**Crystals of space group P4/mmm: elastic constant C12, shear modulus, volume per atom and minimum optical phonon frequency**

The table below lists the elastic constant C12, shear modulus, volume per atom and minimum optical phonon frequency of 8 crystals of space group P4/mmm, all calculated with MACE-MPA-0 in MACE.

| crystal | C12 (GPa) | shear modulus (GPa) | volume per atom (Å³) | min. optical phonon at Γ (cm⁻¹) |
|---|---|---|---|---|
| HfRuPb2O6 | 142 | 70.0 | 13.685 | -92.42 |
| TiVSi2 | 150 | 46.1 | 15.009 | 26.12 |
| MnCo2Ni2Pt2Ru | 170 | 101.3 | 13.066 | 55.66 |
| Hf5CrN6 | 210 | 112.1 | 11.293 | 55.76 |
| Ba3Zr2TaO9 | 86 | 83.9 | 14.986 | 65.56 |
| FeNi4Ir2Ge | 139 | 89.0 | 12.363 | 71.33 |
| Y2ZnRh | 62 | 34.0 | 21.529 | 80.72 |
| Fe4Co3Rh | 94 | 98.5 | 12.216 | 142.76 |

Of the crystals in the table, Y2ZnRh has the largest volume per atom (21.529 Å³) and Hf5CrN6 has the smallest volume per atom (11.293 Å³). There is a general tendency for the shear modulus to be lower where the volume per atom is larger. One exception concerns MnCo2Ni2Pt2Ru and FeNi4Ir2Ge. The volume per atom is larger for MnCo2Ni2Pt2Ru (13.066 Å³) than for FeNi4Ir2Ge (12.363 Å³), while the shear modulus of MnCo2Ni2Pt2Ru, at 101.3 GPa, is higher than that of FeNi4Ir2Ge, at 89.0 GPa. TiVSi2 (volume per atom 15.009 Å³) and Ba3Zr2TaO9 (volume per atom 14.986 Å³) are nearly identical in volume per atom but not in shear modulus, which is 46.1 GPa and 83.9 GPa respectively. Where the table gives a negative phonon frequency, this is to be understood as an imaginary one, and it implies that the crystal is not stable in the structure shown.